Here we give the longitudinal speed of sound, volume per atom and Young's modulus for 6 crystals of space group Pm-3m. These are calculated values, obtained with PBEsol in CP2K.

| crystal | longitudinal speed of sound (km/s) | volume per atom (Å³) | Young's modulus (GPa) |
|---|---|---|---|
| Ca4SO3 | 7.461 | 16.47 | 150.88 |
| Ca3ZnO | 5.474 | 22.10 | 77.83 |
| RbAg3Cl4 | 3.308 | 23.92 | 28.68 |
| Cd3PbSe4 | 3.750 | 24.38 | 76.90 |
| Sr3ZnO | 3.893 | 27.27 | 51.49 |
| Ba3ZnO | 3.294 | 32.53 | 42.09 |

Ca4SO3 and Ba3ZnO mark the lower and upper limits of the volume per atom, with 16.47 Å³ and 32.53 Å³ respectively. In this set, a higher longitudinal speed of sound generally comes with a smaller volume per atom, although the relation is not strict. Sr3ZnO goes against the trend when set beside RbAg3Cl4. Its longitudinal speed of sound is higher, 3.893 km/s against 3.308 km/s, while its volume per atom is larger, 27.27 Å³ against 23.92 Å³. The volume per atom climbs without a break along Ca3ZnO 22.10 Å³, Sr3ZnO 27.27 Å³, Ba3ZnO 32.53 Å³, where one element is replaced by the one below it in the periodic table. Among the crystals that contain zinc, 3 in number, the mean volume per atom is 27.30 Å³, against 21.59 Å³ among the others.